## Calculated band gaps for crystals that contain lead

The table below lists the band gaps of 8 crystals that contain lead, calculated with PBE in FLEUR MaX-R8.1. Each crystal structure had first been relaxed with PBEsol, and these calculations build on that. The mean atomic mass needs no calculation, since the formula alone fixes it.

```json
[
  {"crystal": "Pb3SeS2", "structure": "P-3m1", "mean atomic mass (u)": 127.45, "band gap (eV)": 0.3},
  {"crystal": "Na2MgPb", "structure": "P6_3/mmc", "mean atomic mass (u)": 69.37, "band gap (eV)": 0.0},
  {"crystal": "GePb3C2", "structure": "P3m1", "mean atomic mass (u)": 119.71, "band gap (eV)": 0.0},
  {"crystal": "Ag2PbS2", "structure": "P-3m1", "mean atomic mass (u)": 97.41, "band gap (eV)": 0.3},
  {"crystal": "Pb3TeSeS", "structure": "P3m1", "mean atomic mass (u)": 143.37, "band gap (eV)": 0.4},
  {"crystal": "MgPb5Te3Se3", "structure": "P3m1", "mean atomic mass (u)": 140.00, "band gap (eV)": 0.7},
  {"crystal": "GePbTeSe", "structure": "R3m", "mean atomic mass (u)": 121.60, "band gap (eV)": 0.5},
  {"crystal": "SrRu2PbO6", "structure": "Fm-3m", "mean atomic mass (u)": 59.30, "band gap (eV)": 0.0}
]
```

Crystals with a larger band gap mostly have a higher mean atomic mass as well. Ag2PbS2 does not fit this tendency. Its band gap is larger than that of GePb3C2 (0.3 eV against 0.0 eV), yet its mean atomic mass is lower (97.41 u against 119.71 u). The 3 crystals that contain tellurium have a mean band gap of 0.5 eV, the others one of 0.1 eV.